### Crystals of two elements: density, mean nearest-neighbour distance and effective hole mass

This table gives the density, mean nearest-neighbour distance and effective hole mass of 11 crystals of two elements. The figures were calculated, using LAK within VASP 6.6.1. The mean atomic mass is simply read off from the formula of each crystal, not obtained from the calculations.

\begin{tabular}{lrrrrr}
\hline
crystal & structure & mean atomic mass (u) & density (g/cm³) & mean nearest-neighbour distance (Å) & hole mass (mₑ) \\
\hline
Ta2O5 & Pmmn & 63.1 & 7.43 & 1.8978 & 2.2 \\
TeO2 & P4\_12\_12 & 53.2 & 5.73 & 1.8906 & 2.1 \\
CeO2 & fluorite & 57.4 & 6.90 & 2.3786 & 1.5 \\
PbBr2 & P4\_2/mnm & 122.3 & 5.05 & 3.0659 & 1.3 \\
TiO2 & Pbcn & 26.6 & 4.21 & 1.8978 & 1.1 \\
KI & CsCl type & 83.0 & 3.47 & 3.7225 & 0.9 \\
ZrO2 & fluorite & 41.1 & 6.04 & 2.2243 & 0.7 \\
GeSe2 & I-42d & 76.9 & 4.36 & 2.3953 & 0.5 \\
GaP & wurtzite & 50.3 & 3.98 & 2.3895 & 0.3 \\
GaP & zinc blende & 50.3 & 3.98 & 2.3893 & 0.2 \\
AlSb & wurtzite & 74.4 & 4.01 & 2.7111 & 0.2 \\
\hline
\end{tabular}

The mean effective hole mass is 1.5 mₑ among the 5 crystals that contain oxygen and 0.6 mₑ among those that do not. As a general trend, a crystal with a higher density tends to have a larger effective hole mass too. One case running against this is AlSb, whose density (4.01 g/cm³) exceeds that of KI (3.47 g/cm³) while its effective hole mass (0.2 mₑ) is smaller than that of KI (0.9 mₑ). ZrO2 also departs from the pattern when set against PbBr2: its density is higher (6.04 g/cm³ against 5.05 g/cm³), yet its effective hole mass is smaller (0.7 mₑ against 1.3 mₑ).